The change in volume per atom and distance to the site's neighbours of 9 arsenic-doped crystals were calculated with PBE+D3(BJ) in VASP and are tabulated below.

```
crystal    crystal structure                                                              defect  change in volume (%)  mean distance to neighbours (Å)
W3MoSe4S4               P3m1                                          As-doped, cell of 36 atoms                -0.104                           2.5382
SnSeS                   P3m1                                          As-doped, cell of 36 atoms                -0.234                           2.7282
ZrSnS4                  P2/m                                          As-doped, cell of 24 atoms                -0.575                           2.8453
PtSn2S6                P-3m1                                          As-doped, cell of 36 atoms                -0.699                           2.4810
MoTeSe                P6_3mc                                          As-doped, cell of 24 atoms                -1.211                           2.5272
ZrHfSnSe6               P3m1                                          As-doped, cell of 36 atoms                -1.241                           2.6616
BiTe                   P-3m1                                          As-doped, cell of 36 atoms                -1.261                           2.9880
ZrHfSe4                P-3m1                                          As-doped, cell of 24 atoms                -1.531                           2.6548
WMoS4                    R3m  As-doped, +1% biaxial strain in the (0001) plane, cell of 24 atoms                -1.624                           2.5356
```

The distance to the site's neighbours ranges from 2.4810 Å for As-doped PtSn2S6 to 2.9880 Å for As-doped BiTe. Here distance to the site's neighbours gives no clear indication of change in volume per atom. The distance to the site's neighbours of As-doped W3MoSe4S4 (2.5382 Å) is close to that of As-doped MoTeSe (2.5272 Å), while the change in volume per atom is -0.104 % and -1.211 % respectively.